## Crystals that contain boron: mean nearest-neighbour distance and formation energy

For 12 crystals that contain boron we calculated the mean nearest-neighbour distance and formation energy with PBE in GPAW, and the results are gathered in the table below. Note on the columns: the mean atomic mass follows from the formula alone and does not depend on the calculations.

```
crystal	structure	mean atomic mass (u)	mean nearest-neighbour distance (Å)	formation energy (eV/atom)
LiBC5	Amm2	11	1.587	-0.2331
OsBC	P6_3mc	71	1.810	0.4901
CrWB4	P-6m2	47	1.900	-0.3706
Mg3B5C	Amm2	15	1.961	-0.1140
ZrWB4	P-6m2	53	1.979	-0.5008
In2B2SbN3	Amm2	52	1.751	0.2640
RuB2	Fddd	41	2.026	-0.1167
B2AsN	P3m1	28	1.732	0.1956
IrBC	P6_3mc	72	1.722	0.3209
Zn3Ge3B2C2	P-6m2	46	2.105	0.6749
B6As2PN3	P31m	24	1.721	0.0544
Al4GaBAs6	Cm	53	2.352	-0.2802
```

The highest formation energy in the table belongs to Zn3Ge3B2C2 (0.6749 eV/atom), and the lowest to ZrWB4 (-0.5008 eV/atom). Knowing the formation energy of a crystal here does not tell you much about its mean nearest-neighbour distance, since the two are not related in any obvious way. Averaged over the 5 crystals that contain carbon, the formation energy is 0.2278 eV/atom, compared with -0.1078 eV/atom for the rest.